What follows is a table of net spin moment per atom, formation energy and volume per atom for 6 crystals of space group R3m that contain tin, computed with VASP at the PBE level. No calculation is needed for the mean atomic mass, which is obtained from the composition given by the formula.

\begin{tabular}{lrrrr}
\hline
crystal & net moment per atom (μB) & formation energy (eV/atom) & volume per atom (Å³) & mean atomic mass (u) \\
\hline
CdFe3Sn & 1.287 & 0.153 & 16.12 & 79.7 \\
LiFe6Ge3Sn & 1.072 & -0.086 & 13.73 & 61.7 \\
ZrV4Ni5Sn5 & 0.263 & -0.170 & 17.34 & 78.8 \\
VSn3TeS7 & 0.082 & -0.387 & 24.62 & 63.3 \\
Mg4NiPt4Sn6 & 0.000 & -0.570 & 21.20 & 109.9 \\
YZr4Ni5Sn5 & 0.000 & -0.673 & 19.85 & 89.4 \\
\hline
\end{tabular}

The formation energy is highest for CdFe3Sn, with 0.153 eV/atom, and lowest for YZr4Ni5Sn5, with −0.673 eV/atom. Looking at the net spin moment per atom and the formation energy side by side, the two tend to increase together: a larger net spin moment per atom mostly comes with a higher formation energy. The mean formation energy is −0.471 eV/atom among the 3 crystals that contain nickel and −0.107 eV/atom among the rest.

Because PBE usually gives slightly larger volumes than are measured, the densities derived from it are slightly too low.